# Volume per atom, density and minimum direct gap of crystals that contain lanthanum

Listed here are 9 crystals that contain lanthanum together with their volume per atom, density and minimum direct gap. The values were computed with AM05 in SIESTA 5.4.2.

```
crystal	volume per atom (Å³)	density (g/cm³)	minimum direct gap (eV)
LaYNb2O8 (I-4)	13.06	5.7	3.9
La2ScAlO6 (P-6m2)	14.26	5.2	3.4
KLaC2O6 (Cm)	13.61	3.6	4.1
LaTaO4 (P-4m2)	12.37	8.6	2.5
Ca3LaTa3O12 (R3m)	12.56	6.9	3.1
LaAlO3 (I4/mcm)	10.87	6.5	3.6
Ba2LaNbO6 (C2/m)	15.99	6.3	3.2
Sr3LaTa3O12 (R3m)	12.99	7.6	3.2
LaClO (P4/nmm)	19.14	5.5	4.2
```

Among these crystals the volume per atom is largest for LaClO (19.14 Å³) and smallest for LaAlO3 (10.87 Å³). The data indicate that a lower density is usually found alongside a larger volume per atom.

An exception is found in Ba2LaNbO6 and KLaC2O6: the volume per atom of Ba2LaNbO6 is larger (15.99 Å³ against 13.61 Å³), but its density of 6.3 g/cm³ is higher than the 3.6 g/cm³ of KLaC2O6. The mean atomic mass accounts for the density of Ba2LaNbO6 exceeding that of KLaC2O6 despite its larger volume per atom: 60 u for Ba2LaNbO6, against 30 u. As density equals mean atomic mass divided by volume per atom, the heavier atoms more than offset the extra room. Sr3LaTa3O12 and LaAlO3 form a further pair that does not follow the tendency. For Sr3LaTa3O12 the volume per atom is 12.99 Å³ and for LaAlO3 it is 10.87 Å³, so the volume per atom of Sr3LaTa3O12 is larger. The density of Sr3LaTa3O12, 7.6 g/cm³, is still higher than that of LaAlO3, 6.5 g/cm³. Comparing Sr3LaTa3O12 with LaAlO3: the volume per atom is larger for Sr3LaTa3O12, but so is the mean atomic mass, 60 u against 43 u. With density given by mass over volume per atom, the heavier atoms make Sr3LaTa3O12 the denser of the two.